This table covers 14 point defects in crystals that contain oxygen. Their change in volume per atom and distance to the site's neighbours come from PBE calculations run in GPAW 26.7.0.

```
crystal     crystal structure                      defect  change in volume (%)  mean distance to neighbours (Å)
Cu2O                    Pn-3m                     12.5% N                -0.590                           1.8259
CaCu2O2              I4_1/amd                       25% N                -0.527                           1.8320
ZrTiO4                  I-4m2  Si-doped, cell of 30 atoms                -2.234                           1.8454
YMn2O4                   C2/c                      25% Fe                -1.340                           2.0174
Na5AuSO2               P4/mmm  Ag-doped, cell of 36 atoms                -0.058                           2.0293
CdO               zinc blende                     12.5% Y                 1.541                           2.1628
SrCrO2                 P4/mmm  Au-doped, cell of 32 atoms                 2.384                           2.1647
Y2O3                     Ia-3  Sc-doped, cell of 40 atoms                -1.276                           2.1794
Al2O3                    R-3c  Cd-doped, cell of 40 atoms                 3.257                           2.1828
RuBiO3                    R3c                     16.7% P                13.002                           2.2341
SiGe3O8                  P2/m                     12.5% F                 7.943                           2.2446
MgZn3Cd2O6               P3m1  Ag-doped, cell of 36 atoms                 1.647                           2.2680
HfMnO3                    R3c  Sb-doped, cell of 40 atoms                 1.817                           2.3111
NaFeO2                   C2/m  Ba-doped, cell of 32 atoms                 5.260                           2.5464
```

In most pairs, the crystal with the larger distance to the site's neighbours also has the larger change in volume per atom. Sc-doped Y2O3 and Ag-doped Na5AuSO2 run against this tendency: Sc-doped Y2O3 has the larger distance to the site's neighbours (2.1794 Å against 2.0293 Å), yet its change in volume per atom is smaller, -1.276 % against -0.058 %. The largest change in volume per atom in the table belongs to RuBiO3 with 16.7% P, at 13.002 %, and the smallest to Si-doped ZrTiO4, at -2.234 %. With almost equal distances to the site's neighbours of 2.2446 Å and 2.2680 Å, the crystals SiGe3O8 with 12.5% F and Ag-doped MgZn3Cd2O6 still differ in change in volume per atom, at 7.943 % and 1.647 %.